### Band gap, ionisation energy and electron affinity for a set of single layers

For 8 single layers, the band gap, ionisation energy and electron affinity below were calculated with RPBE in PySCF. All crystal structures had first been relaxed with PBE.

| crystal | band gap (eV) | ionisation energy (eV) | electron affinity (eV) |
|---|---|---|---|
| Hf4PtTeSeS8 | 0.3 | 5.18 | 4.92 |
| ZrSnS4 | 0.3 | 6.60 | 6.32 |
| HfSnS4 | 0.4 | 6.70 | 6.32 |
| CrGeTe3 | 0.5 | 4.46 | 4.01 |
| HfSe2 | 0.8 | 5.72 | 4.92 |
| Hf4PtSe2S8 | 1.1 | 6.03 | 4.92 |
| NbReS4 | 1.2 | 5.64 | 4.45 |
| HfS2 | 1.5 | 6.62 | 5.13 |

As a tendency, the ionisation energy is higher where the electron affinity is larger. Hf4PtTeSeS8 breaks this tendency: its electron affinity is larger than that of NbReS4 (4.92 eV against 4.45 eV), yet its ionisation energy is lower (5.18 eV against 5.64 eV).